**Gap between filled and empty levels and defect formation energy of selenium vacancies in crystals that contain sulfur**

For 17 selenium vacancies in crystals that contain sulfur we calculated gap between filled and empty levels and defect formation energy with PBEsol, using VASP 6.6.1, and collected the results in the table.

| crystal | crystal structure | defect | gap between filled and empty levels (eV) | defect formation energy (eV) |
|---|---|---|---|---|
| Mg3SeS2 | I-4m2 | Se vacancy, cell of 29 atoms | 1.9 | 3.790 |
| Mg2SeS | Cm | Se vacancy (site 2 of 3), cell of 35 atoms | 1.9 | 3.761 |
| Cd3SeS2 | Cm | Se vacancy (site 1 of 2), cell of 35 atoms | 1.4 | 2.457 |
| Zn3SeS2 | P3m1 | Se vacancy (site 2 of 2), cell of 35 atoms | 1.4 | 3.264 |
| Zn2CdSeS2 | P3m1 | Se vacancy, cell of 23 atoms | 1.2 | 3.521 |
| Ga2SeS | – | Se vacancy, sheet, cell of 31 atoms | 1.1 | 2.736 |
| Zn2Cd2SeS3 | P3m1 | Se vacancy (next to 4 Cd), cell of 47 atoms | 1.1 | 1.708 |
| Cd2SeS | R3m | Se vacancy (site 1 of 2), cell of 31 atoms | 1.0 | 2.633 |
| PtSeS | – | Se vacancy, sheet, cell of 35 atoms | 0.9 | 1.854 |
| Ga6Te2Se3S | – | Se vacancy (site 2 of 2), sheet, cell of 35 atoms | 0.7 | 2.910 |
| Mg4TeSeS2 | Cmmm | Se vacancy, cell of 31 atoms | 0.7 | 3.669 |
| Pt2SnSe3S3 | – | Se vacancy (site 3 of 3), sheet, cell of 26 atoms | 0.4 | 1.977 |
| Ge3TeSeS | P3m1 | Se vacancy, cell of 23 atoms | 0.3 | 2.111 |
| Pb5Se2S3 | R-3m | Se vacancy, cell of 29 atoms | 0.2 | 2.139 |
| Sb4Se5S | – | Se vacancy (site 1 of 3), sheet, cell of 19 atoms | 0.0 | 1.724 |
| GeSnSeS | R3m | Se vacancy, cell of 27 atoms | 0.0 | 2.149 |
| NbSeS | – | Se vacancy, sheet, cell of 35 atoms | 0.0 | 1.552 |

The defect formation energy and the gap between filled and empty levels tend to rise together: a higher defect formation energy usually comes with a larger gap between filled and empty levels. An exception appears with the Se vacancy in Mg4TeSeS2 (defect formation energy 3.669 eV, gap between filled and empty levels 0.7 eV) and the Se vacancy in Cd3SeS2 (defect formation energy 2.457 eV, gap between filled and empty levels 1.4 eV): the crystal with the higher defect formation energy, the Se vacancy in Mg4TeSeS2, has the smaller gap between filled and empty levels. Compare the Se vacancy in Zn2Cd2SeS3 and the Se vacancy in Sb4Se5S. Their defect formation energies are nearly equal (1.708 eV against 1.724 eV), yet the gap between filled and empty levels of the Se vacancy in Zn2Cd2SeS3 is 1.1 eV and that of the Se vacancy in Sb4Se5S is 0.0 eV. Of the crystals in the table, 3 contain magnesium. Their mean gap between filled and empty levels is 1.5 eV, and that of the others is 0.7 eV. The defects are neutral, and their energies refer to atoms exchanged with the pure elements.